The table below lists the distance to the site's neighbours, change in volume per atom and maximum gap near the Fermi level of 9 lanthanum-doped crystals, calculated with r2SCAN in the unnamed code.

```
crystal     crystal structure                      defect  mean distance to neighbours (Å)  change in volume (%)  max. gap near the Fermi level (eV)
ScTaO4                   C2/c  La-doped, cell of 24 atoms                            2.429                   6.1                                 4.3
ZrO2                   rutile  La-doped, cell of 24 atoms                            2.349                   4.6                                 4.1
BaSrHfTiO6              F-43m  La-doped, cell of 40 atoms                            2.776                  −0.5                                 3.2
Ba2CaMoO6                I4/m  La-doped, cell of 30 atoms                            2.910                  −0.9                                 2.4
MgZnO2                     Cm  La-doped, cell of 32 atoms                            2.261                   5.2                                 2.3
Mg2Zn3O5                 R-3m  La-doped, cell of 40 atoms                            2.313                   6.8                                 2.3
SrO2                     Cmcm  La-doped, cell of 36 atoms                            2.483                   0.3                                 1.6
Mg2Zn3CdO6                 Cm  La-doped, cell of 36 atoms                            2.269                   4.4                                 1.6
YN                  rock salt  La-doped, cell of 54 atoms                            2.532                   1.0                                 0.6
```

For these crystals, knowing the change in volume per atom tells you little about the maximum gap near the Fermi level. La-doped ScTaO4 has the largest maximum gap near the Fermi level in the table, 4.3 eV, and La-doped YN the smallest, 0.6 eV.